# Lattice parameter b and density for a set of crystals of space group P2_1/c that contain cobalt

This table holds 10 crystals of space group P2_1/c that contain cobalt. Each row gives the lattice parameter b and density, calculated with PBE in VASP 6.6.1.

| crystal | b (Å) | density (g/cm³) |
|---|---|---|
| LiCoF4 | 4.78 | 3.503 |
| CoAgP4 | 5.66 | 5.283 |
| CoAgAs4 | 5.99 | 7.144 |
| Co2SiGe | 6.01 | 7.274 |
| CoAuSe4 | 6.01 | 8.040 |
| Al9Co2 | 6.28 | 3.612 |
| CoSb2 | 6.41 | 8.204 |
| CoAgSb4 | 6.57 | 7.814 |
| CdCoSb4 | 6.61 | 7.457 |
| CoAgBi4 | 6.90 | 10.508 |

As a rule, a higher density comes with a larger lattice parameter b. The rule is a tendency, not a law. An exception is CoAgAs4 against Al9Co2: CoAgAs4 has the higher density of the two (7.144 g/cm³ against 3.612 g/cm³), yet its lattice parameter b of 5.99 Å is smaller than that of Al9Co2 (6.28 Å). CoAuSe4 and CdCoSb4 give one more counterexample. Here CoAuSe4 has the higher density: 8.040 g/cm³ versus 7.457 g/cm³. But the lattice parameter b of CoAuSe4 is 6.01 Å, and that value is smaller than the 6.61 Å of CdCoSb4. At the top of the density scale stands CoAgBi4, with 10.508 g/cm³. At the bottom stands LiCoF4, with 3.503 g/cm³.